## Crystals of space group I2_12_12_1: computed band gap, density, mean nearest-neighbour distance and formation energy

This table holds 10 crystals of space group I2_12_12_1. Its columns give the band gap, density, mean nearest-neighbour distance and formation energy. All values came from PBEsol calculations in VASP.

| crystal | band gap (eV) | density (g/cm³) | mean nearest-neighbour distance (Å) | formation energy (eV/atom) |
|---|---|---|---|---|
| MgZnSeS | 2.13 | 3.71 | 2.40 | -1.0085 |
| Al3InAs2P2 | 1.22 | 3.71 | 2.42 | -0.4162 |
| ZnSiAsP | 1.01 | 4.14 | 2.31 | -0.2331 |
| ZnGeAsP | 0.77 | 4.82 | 2.37 | -0.1594 |
| Zn2SeS | 1.60 | 4.84 | 2.35 | -0.7335 |
| ZnSnAsP | 0.31 | 5.09 | 2.43 | -0.1612 |
| GaInSbP | 0.26 | 5.26 | 2.50 | -0.1549 |
| CdPbAsP | 0.00 | 6.32 | 2.59 | 0.1008 |
| GeSn2C | 0.00 | 6.38 | 2.25 | 0.5437 |
| SiGePbC | 0.00 | 7.03 | 2.15 | 0.5815 |

We saw a tendency in the table. Where the band gap was larger, the density was mostly lower. An exception appeared with Zn2SeS. Its band gap of 1.60 eV exceeded the 1.01 eV of ZnSiAsP. Its density of 4.84 g/cm³ was nonetheless higher than that of ZnSiAsP, which was 4.14 g/cm³. The mean density was 6.08 g/cm³ for the 3 crystals that contain germanium. It was 4.72 g/cm³ for all other crystals. Consider ZnSiAsP 4.14 g/cm³, ZnGeAsP 4.82 g/cm³, ZnSnAsP 5.09 g/cm³. Only one element changed, moving down a group. The density increased every time.

PBEsol tends to give band gaps that are smaller than measured.